# Computed Young's modulus, bulk modulus and volume per atom for a set of crystals of 5 elements

The table lists 13 crystals of 5 elements with their Young's modulus, bulk modulus and volume per atom, calculated with SevenNet-l3i5 in SevenNet. The mean atomic mass is not a calculated result. It follows from the formula.

<table>
<tr><th>crystal</th><th>structure</th><th>Young's modulus (GPa)</th><th>bulk modulus (GPa)</th><th>volume per atom (Å³)</th><th>mean atomic mass (u)</th></tr>
<tr><td>Zn2Hg2TeSe2S</td><td>P3m1</td><td>39.4</td><td>44.66</td><td>27.59</td><td>106.19</td></tr>
<tr><td>V2CoNiSiGe</td><td>I2_12_12_1</td><td>110.7</td><td>215.46</td><td>13.87</td><td>53.37</td></tr>
<tr><td>Al2GaInTe3Se</td><td>Immm</td><td>63.4</td><td>41.32</td><td>25.70</td><td>87.53</td></tr>
<tr><td>HfVNi4Pd2Ge4</td><td>I4mm</td><td>81.3</td><td>163.09</td><td>14.15</td><td>80.63</td></tr>
<tr><td>ZrHfCo2Ni2Si4</td><td>C2/m</td><td>159.0</td><td>191.23</td><td>13.61</td><td>61.73</td></tr>
<tr><td>Ti2TaMoCN3</td><td>P3m1</td><td>244.0</td><td>246.73</td><td>10.50</td><td>53.33</td></tr>
<tr><td>Sc3ZrHf4Si4Ge4</td><td>Cm</td><td>130.8</td><td>118.32</td><td>18.27</td><td>83.93</td></tr>
<tr><td>Li4AlGa2InO8</td><td>C2</td><td>91.6</td><td>77.23</td><td>12.05</td><td>27.31</td></tr>
<tr><td>ScZr3Hf4Si4Ge4</td><td>Cm</td><td>145.8</td><td>129.81</td><td>18.16</td><td>89.72</td></tr>
<tr><td>Sc2TaNbFe2Ru2</td><td>Pma2</td><td>115.6</td><td>144.47</td><td>15.52</td><td>84.70</td></tr>
<tr><td>SrAlGaGe2O8</td><td>P3</td><td>81.8</td><td>79.62</td><td>15.42</td><td>35.20</td></tr>
<tr><td>Co3Ni3Sn4Te3S</td><td>Cm</td><td>61.4</td><td>53.00</td><td>18.95</td><td>88.76</td></tr>
<tr><td>ZrHfSi2Ge4O16</td><td>C2/m</td><td>315.6</td><td>223.12</td><td>10.04</td><td>36.35</td></tr>
</table>

Where the bulk modulus is higher, the Young's modulus is mostly higher too. V2CoNiSiGe and ScZr3Hf4Si4Ge4 run against this. V2CoNiSiGe has the higher bulk modulus (215.46 GPa against 129.81 GPa), but its Young's modulus, 110.7 GPa, is lower than the 145.8 GPa of ScZr3Hf4Si4Ge4. Split by whether they contain tellurium, the crystals give mean bulk moduli of 46.33 GPa (3 crystals) and 158.91 GPa (the rest).